# The volume per atom and density of crystals of space group P3m1 from calculation

Here we turn to 19 crystals of space group P3m1. Their volume per atom and density, as listed in the table, come from calculations with PET-OMat-S performed in UPET 0.3.1. The mean atomic mass is not a calculated result. It follows directly from the chemical formula. Calculations of this kind do not show whether all of these crystals can be made. Some of them exist only on paper.

| crystal | volume per atom (Å³) | mean atomic mass (u) | density (g/cm³) |
|---|---|---|---|
| ZnGeCS | 15.57 | 45.52 | 4.85 |
| ZnSiCS | 14.24 | 34.38 | 4.01 |
| MoSi2C3 | 11.22 | 31.36 | 4.64 |
| AlGa7As8 | 23.78 | 69.65 | 4.86 |
| Nb4CN3 | 11.34 | 53.21 | 7.79 |
| Zn2TeS | 24.81 | 72.60 | 4.86 |
| Si3GeSnC3 | 14.24 | 38.95 | 4.54 |
| In4Co3Au | 18.67 | 104.13 | 9.26 |
| Si4Ge5Pb2C | 22.83 | 75.16 | 5.47 |
| Hg2TeS | 31.91 | 140.21 | 7.30 |
| MnZnSeS | 22.98 | 57.84 | 4.18 |
| Sc3Al2GaN6 | 12.79 | 28.55 | 3.71 |
| TiNbCN | 10.90 | 41.70 | 6.35 |
| ZnCdTeSe | 29.72 | 96.09 | 5.37 |
| Si3Ge2Sn | 23.82 | 58.04 | 4.05 |
| Zr3V3C4 | 13.34 | 47.45 | 5.91 |
| Ag3Au7Sn2Bi3 | 23.65 | 171.12 | 12.01 |
| FeCo3Si2 | 10.71 | 48.14 | 7.46 |
| HfCdSbN | 25.13 | 106.67 | 7.05 |

The volume per atom ranges from 10.71 Å³ for FeCo3Si2 to 31.91 Å³ for Hg2TeS. Where the volume per atom is larger, the mean atomic mass is usually higher too. The tendency is not without exceptions. Thus ZnSiCS has a larger volume per atom than FeCo3Si2 (14.24 Å³ against 10.71 Å³), yet its mean atomic mass is lower: 34.38 u compared with 48.14 u. A close match in volume per atom does not guarantee a similar mean atomic mass. For AlGa7As8 and Ag3Au7Sn2Bi3, the volume per atom is 23.78 Å³ and 23.65 Å³, whereas the mean atomic mass is 69.65 u and 171.12 u.